Computed maximum shift of a host atom and density of states near the Fermi level of selected point defects in crystals that contain lanthanum

The table lists the maximum shift of a host atom and density of states near the Fermi level of 12 point defects in crystals that contain lanthanum, calculated with PBEsol in the unnamed code.

| crystal | crystal structure | defect | max. shift of a host atom (Å) | DOS within 0.4 eV of the Fermi level (states/eV per atom) |
|---|---|---|---|---|
| LaFeSi | P4/nmm | La vacancy, cell of 23 atoms | 0.1 | 0.9 |
| La3Pt3Bi4 | I-43d | Pt vacancy, cell of 39 atoms | 0.1 | 0.8 |
| La2ZnPd2Sn | Pc | La-on-Zn antisite, cell of 24 atoms | 0.8 | 0.7 |
| La2CoCuO6 | R-3 | Co-on-Cu antisite, cell of 40 atoms | 0.1 | 0.6 |
| La2Al2I | P6_3/mmc | I vacancy, cell of 39 atoms | 0.1 | 0.6 |
| LaMg7 | P4/mmm | Mg interstitial, +2% biaxial strain in the (001) plane, cell of 65 atoms | 1.2 | 0.5 |
| La2MgZn3Al4 | P-4m2 | Zn vacancy (4-fold site), cell of 29 atoms | 0.1 | 0.4 |
| LaInO | P4/nmm | H interstitial, cell of 25 atoms | 0.3 | 0.4 |
| LaPt2Si2 | I4/mmm | La interstitial, cell of 26 atoms | 1.6 | 0.4 |
| La2SbTe3 | P4/nmm | Sb-on-Te antisite (site 2 of 3), cell of 24 atoms | 0.0 | 0.3 |
| LaGa3Cu | I4mm | Ga-on-Cu antisite, cell of 25 atoms | 0.2 | 0.3 |
| LaScPd6 | P4/mmm | Sc-on-Pd antisite (next to 8 Pd and 4 Sc), cell of 32 atoms | 0.2 | 0.2 |

No clear relation between density of states near the Fermi level and maximum shift of a host atom is apparent in this table. Among the entries, the highest density of states near the Fermi level belongs to the La vacancy in LaFeSi, at 0.9 states/eV per atom, and the lowest to the Sc-on-Pd antisite in LaScPd6, at 0.2 states/eV per atom.